**Computed effective electron mass and band gap of crystals of space group P2_1/c**

For 15 crystals of space group P2_1/c, the table gives the effective electron mass and band gap. The values come from calculations with PBE, carried out in CP2K 2026.2.

```
crystal    electron mass (mₑ)  band gap (eV)
CsBi                     0.52           0.31
VTeO4                    2.36           0.46
CdGeN2                   0.10           0.60
Sn2O3                    1.05           1.20
RbBSe3                   0.83           1.42
SnSiO4                   0.26           1.58
Ge2O3                    0.93           1.85
SiAs2O7                  0.44           1.92
Y2ZrCdO6                 0.52           2.03
Y2ZrHgO6                 1.08           2.36
ScAl2GaO6                0.38           2.55
Ca3WO6                   1.11           3.11
CaLa2SnO6                0.53           3.75
LiYO2                    0.48           4.22
MgSiO3                   0.41           4.62
```

The band gap is largest for MgSiO3 (4.62 eV). It is smallest for CsBi (0.31 eV). In these data, the effective electron mass and the band gap appear unrelated.

Of the crystals in the table, 12 contain oxygen. Their band gap averages 2.47 eV, against 0.78 eV for the others. CsBi and CaLa2SnO6 have nearly the same effective electron mass, 0.52 mₑ and 0.53 mₑ. Their band gaps differ clearly, at 0.31 eV and 3.75 eV. PBE usually gives band gaps that are smaller than measured.